**Values of electron affinity and minimum direct gap for films with (11-20) faces**

This table lists the electron affinity and minimum direct gap of 8 films with (11-20) faces, calculated with vdW-DF-cx in SIESTA. For the structures, we relied on a prior relaxation with r2SCAN.

| crystal | crystal structure | film | electron affinity (eV) | minimum direct gap (eV) |
|---|---|---|---|---|
| Al2GaIn2As5(11-20) | R3m | 6.2 Å | 4.6 | 0.6 |
| Al4SbAs2P(11-20) | P3m1 | 8.2 Å | 3.7 | 1.4 |
| ScAl3N4(11-20) | P3m1 | 8.0 Å | 2.3 | 2.5 |
| InP(11-20) | wurtzite | 4.2 Å | 3.5 | 2.0 |
| GaBN2(11-20) | P3m1 | 5.7 Å | 3.2 | 2.0 |
| MgZnSeS(11-20) | R3m | 4.0 Å | 3.0 | 3.4 |
| GaInP2(11-20) | P3m1 | 6.0 Å | 4.3 | 1.3 |
| SiGeSn(11-20) | P3m1 | 8.3 Å, H-capped | 3.4 | 1.2 |

The largest electron affinity in the table belongs to Al2GaIn2As5(11-20), at 4.6 eV, and the smallest electron affinity belongs to ScAl3N4(11-20), at 2.3 eV. There is a general tendency here: the minimum direct gap is mostly smaller where the electron affinity is larger. Al4SbAs2P(11-20) and SiGeSn(11-20) go against the trend. With 3.7 eV against 3.4 eV, Al4SbAs2P(11-20) has the larger electron affinity, yet its minimum direct gap of 1.4 eV is larger than the 1.2 eV of SiGeSn(11-20). For the 3 crystals that contain indium, the mean electron affinity comes to 4.1 eV. The remaining crystals average 3.1 eV.